### Calculated values of mean nearest-neighbour distance and band gap for sheets that contain sulfur

Using CP2K with PBE, I obtained the mean nearest-neighbour distance and band gap of 8 sheets that contain sulfur, listed in the table below.

| crystal | mean nearest-neighbour distance (Å) | band gap (eV) |
|---|---|---|
| Hf6Te5SeS6 | 2.640 | 0.5 |
| NbWMoSeS5 | 2.439 | 0.0 |
| TaNbMo2S8 | 2.436 | 0.0 |
| In4Se3S | 2.640 | 1.4 |
| NbVS4 | 2.401 | 0.0 |
| Ti2SnTeSe3S2 | 2.539 | 0.0 |
| W3MoTe4S4 | 2.535 | 1.0 |
| WMoTe2S2 | 2.542 | 0.9 |

There is a general tendency for the mean nearest-neighbour distance to be larger when the band gap is larger. The tendency does not hold for W3MoTe4S4 and Hf6Te5SeS6. The band gap of W3MoTe4S4 is larger (1.0 eV, against 0.5 eV for Hf6Te5SeS6). Its mean nearest-neighbour distance is smaller (2.535 Å, against 2.640 Å). I find a mean band gap of 0.0 eV for the 3 crystals that contain niobium, and 0.8 eV for the rest.